Calculated lattice parameter c and maximum zone-centre phonon frequency without LO shift for crystals of space group I-4m2 that contain nitrogen

Below you will find lattice parameter c and maximum zone-centre phonon frequency without LO shift of 9 crystals of space group I-4m2 that contain nitrogen. The numbers come from r2SCAN calculations run in VASP 6.6.1.

| crystal | c (Å) | max. phonon at Γ, no LO shift (cm⁻¹) |
|---|---|---|
| In3As2N | 16.995 | 391.5 |
| In3P2N | 16.610 | 425.9 |
| Ga3As2N | 15.678 | 452.3 |
| Al3As2N | 15.320 | 514.4 |
| Al3P2N | 15.004 | 556.1 |
| Ga2InN3 | 14.113 | 660.7 |
| Al3AsN2 | 13.905 | 639.6 |
| ScAl2N3 | 13.697 | 764.1 |
| GaB2PN2 | 12.941 | 943.1 |

For maximum zone-centre phonon frequency without LO shift, the range runs from 391.5 cm⁻¹ for In3As2N up to 943.1 cm⁻¹ for GaB2PN2. Sorting by lattice parameter c mostly sorts by maximum zone-centre phonon frequency without LO shift in reverse: crystals with a larger lattice parameter c generally show a lower maximum zone-centre phonon frequency without LO shift.

Ga2InN3 goes against this: its lattice parameter c is larger than that of Al3AsN2 (14.113 Å against 13.905 Å), yet its maximum zone-centre phonon frequency without LO shift is higher (660.7 cm⁻¹ against 639.6 cm⁻¹). In Al3As2N 514.4 cm⁻¹, Ga3As2N 452.3 cm⁻¹, In3As2N 391.5 cm⁻¹, where only one element changes down a group, the maximum zone-centre phonon frequency without LO shift decreases step by step.